For this comparison I took 6 sheets that contain tellurium and calculated their layer spacing and density of states near the Fermi level with vdW-DF-C09, using SIESTA.

| crystal | layer spacing (Å) | DOS within 0.2 eV of the Fermi level (states/eV per atom) |
|---|---|---|
| HfTeS | 6.26 | 0.22 |
| SrZrTe6 | 12.63 | 0.38 |
| NiSb2Te4 | 13.32 | 0.69 |
| ZrTeSe | 6.40 | 0.22 |
| NbTeS | 6.37 | 1.12 |
| CoTe2 | 5.59 | 0.66 |

There is no obvious pattern connecting the density of states near the Fermi level with the layer spacing in this set.